Calculated band gap, density and formation energy for crystals of space group Cm

Each row is one of 12 crystals of space group Cm. The columns give band gap, density and formation energy. Every value was calculated with r2SCAN+D3(BJ), using VASP.

| crystal | band gap (eV) | density (g/cm³) | formation energy (eV/atom) |
|---|---|---|---|
| NbMoSe2S2 | 0.000 | 5.8 | -1.008 |
| ZrHf2Te4SeS | 0.000 | 6.8 | -1.234 |
| TaWMo2S8 | 0.000 | 6.2 | -1.087 |
| Ta2W2TeSe7 | 0.000 | 8.9 | -0.676 |
| Sb4As2Te3Se | 0.000 | 6.2 | -0.078 |
| Bi5SbTe4S5 | 0.545 | 6.8 | -0.331 |
| Ga4Te2SeS | 0.887 | 5.0 | -0.529 |
| WMo3SeS7 | 0.982 | 5.9 | -0.998 |
| Bi3SbS6 | 1.148 | 6.1 | -0.391 |
| Bi3SbS8 | 1.364 | 5.8 | -0.399 |
| Ga8Se5S3 | 1.683 | 4.6 | -0.727 |
| Ga5InS6 | 1.920 | 4.1 | -0.800 |

Knowing the band gap of a crystal here says little about its formation energy. At the top of the formation energy range is Sb4As2Te3Se, with -0.078 eV/atom. At the bottom is ZrHf2Te4SeS, with -1.234 eV/atom.